Using UPET with PET-OMat-S+D3(BJ), the energy above the bulk and mean nearest-neighbour distance were calculated for 14 single layers that contain tellurium, and the table below gives the values.

| crystal | energy above the bulk (J/m²) | mean nearest-neighbour distance (Å) |
|---|---|---|
| CuTe2Cl | 0.46 | 2.431 |
| Ga3In3Te2Se4 | 0.30 | 2.560 |
| Ga5InTe6 | 0.30 | 2.592 |
| GaInTe2 | 0.31 | 2.697 |
| WMoTe4 | 0.58 | 2.722 |
| ZnPbTe2 | 0.33 | 2.760 |
| SbAsTeSe2 | 0.39 | 2.775 |
| InCuTe2 | 0.48 | 2.796 |
| In2Te5 | 0.35 | 2.826 |
| CdPbTe2 | 0.32 | 2.895 |
| InTeI | 0.26 | 2.897 |
| InSb3Te4Se2 | 0.43 | 2.911 |
| MnBiSbTe4 | 0.41 | 2.949 |
| GeSnSb4Te8 | 0.48 | 2.967 |

As far as this table shows, the energy above the bulk cannot be told from the mean nearest-neighbour distance. Among these crystals, the highest energy above the bulk belongs to WMoTe4 (0.58 J/m²) and the lowest energy above the bulk to InTeI (0.26 J/m²).